## Crystals that contain aluminium: density of states near the Fermi level and mean nearest-neighbour distance

The table below gives density of states near the Fermi level and mean nearest-neighbour distance for 9 crystals that contain aluminium, all calculated with HSE03 using the unnamed plane-wave code.

```
crystal,structure,DOS within 0.2 eV of the Fermi level (states/eV per atom),mean nearest-neighbour distance (Å)
TiAl,P4/mmm,0.61,2.8046
AlWSe4,Cmmm,0.54,2.4713
Al3Ni2Ru,P-3m1,0.39,2.5016
AlNi,CsCl type,0.32,2.4818
Al2Ni,P-62m,0.31,2.4845
Al2Pd,P-62m,0.29,2.6039
AlPt,CsCl type,0.29,2.6561
Al2Ir,P-62m,0.20,2.5668
AlWO4,Cmmm,0.07,1.8964
```

I see no clear relation between mean nearest-neighbour distance and density of states near the Fermi level in this table. Density of states near the Fermi level ranges from 0.07 states/eV per atom for AlWO4 up to 0.61 states/eV per atom for TiAl. AlWSe4 and Al2Ni are close in mean nearest-neighbour distance, at 2.4713 Å and 2.4845 Å, yet their densities of states near the Fermi level are 0.54 states/eV per atom and 0.31 states/eV per atom.